Crystals of space group I4/mmm: product of resistivity and mean free path and mean nearest-neighbour distance

The table lists product of resistivity and mean free path and mean nearest-neighbour distance for 14 crystals of space group I4/mmm. All values were obtained from PBEsol calculations in the unnamed code.

| crystal | resistivity × mean free path (×10⁻¹⁶ Ω m²) | mean nearest-neighbour distance (Å) |
|---|---|---|
| LiHf2 | 16.24 | 3.00 |
| AgPt2 | 6.43 | 2.75 |
| Nb2W | 5.83 | 2.77 |
| Ta2AlRu | 7.45 | 2.72 |
| YC2 | 10.29 | 1.67 |
| TiPd2 | 11.14 | 2.65 |
| V2Sn | 12.70 | 2.62 |
| LaRh2B2C | 13.52 | 1.94 |
| TaW2 | 9.64 | 2.74 |
| BaSi4 | 10.57 | 2.65 |
| NbRu2 | 8.28 | 2.62 |
| Cu2Ag | 7.61 | 2.56 |
| ScAg2 | 15.84 | 2.88 |
| CaNi2P2 | 12.13 | 2.40 |

Products of resistivity and mean free path range from 5.83 ×10⁻¹⁶ Ω m² for Nb2W to 16.24 ×10⁻¹⁶ Ω m² for LiHf2. We see no systematic dependence of product of resistivity and mean free path on mean nearest-neighbour distance here.